### Bulk modulus, maximum zone-centre phonon frequency without LO shift and minimum optical phonon frequency computed for a set of crystals of three elements

Each of the 9 crystals of three elements in the table was calculated with PBEsol in VASP, and the table gives the resulting bulk modulus, maximum zone-centre phonon frequency without LO shift and minimum optical phonon frequency.

| crystal | structure | bulk modulus (GPa) | max. phonon at Γ, no LO shift (cm⁻¹) | min. optical phonon at Γ (cm⁻¹) |
|---|---|---|---|---|
| WMoN2 | P3m1 | 304.64 | 744.6 | 92 |
| WMoSi4 | Cmme | 226.55 | 442.9 | 127 |
| NiPdSi2 | Pmm2 | 178.45 | 392.3 | 152 |
| CoRu3Si8 | Pm-3m | 185.96 | 367.8 | -73 |
| Sr3NiO4 | Pm-3m | 101.42 | 348.7 | -296 |
| AlFe3Co2 | P4/mmm | 192.76 | 335.2 | 145 |
| CuAuSn2 | Pmma | 90.13 | 206.9 | 32 |
| InAuTe | P6_3/mmc | 38.88 | 138.8 | -47 |
| GaInTe2 | P4/mmm | 51.41 | 136.8 | 35 |

In most pairs of crystals, the one with the higher bulk modulus also has the higher maximum zone-centre phonon frequency without LO shift. The tendency does not hold for AlFe3Co2 and NiPdSi2. Although the bulk modulus of AlFe3Co2 is higher (192.76 GPa compared with 178.45 GPa), its maximum zone-centre phonon frequency without LO shift of 335.2 cm⁻¹ is lower than the 392.3 cm⁻¹ of NiPdSi2. The highest bulk modulus in the table belongs to WMoN2 (304.64 GPa), the lowest to InAuTe (38.88 GPa).

A negative entry in the phonon frequency table marks an imaginary mode. Where such a mode appears, the structure is not stable in this form.